### Density and transverse speed of sound of crystals of space group C2/m

For 10 crystals of space group C2/m I calculated density and transverse speed of sound with PET-OMat-S. The runs were done in UPET 0.3.1, and the results are in the table. The mean atomic mass is not a calculated result. It follows directly from the formula.

| crystal | mean atomic mass (u) | density (g/cm³) | transverse speed of sound (km/s) |
|---|---|---|---|
| RbKLa2Te4 | 114.1 | 4.64 | 1.7 |
| NaLiPd6 | 83.6 | 8.98 | 2.0 |
| ZnNiPt2 | 128.6 | 15.17 | 2.1 |
| TaNbMo2 | 116.4 | 11.43 | 2.3 |
| Fe2Co5 | 58.1 | 8.67 | 2.7 |
| Ca2VPtO6 | 42.2 | 6.12 | 3.5 |
| TiAl6Ni | 33.6 | 3.71 | 3.6 |
| Ta3VC4 | 80.2 | 12.37 | 3.8 |
| Ta4WMo3N8 | 81.7 | 12.95 | 4.0 |
| Sc2Al3GaN6 | 27.1 | 4.63 | 5.7 |

Transverse speed of sound ranges from 1.7 km/s for RbKLa2Te4 to 5.7 km/s for Sc2Al3GaN6. In most cases, the crystal with the higher mean atomic mass has the lower transverse speed of sound. The tendency breaks for Ta4WMo3N8 and Ca2VPtO6. Although the mean atomic mass of Ta4WMo3N8 (81.7 u) is higher than that of Ca2VPtO6 (42.2 u), the transverse speed of sound of Ta4WMo3N8 (4.0 km/s) is higher than that of Ca2VPtO6 (3.5 km/s).

Whether every crystal listed can be made is not something these calculations tell you. Some are known only as calculated structures.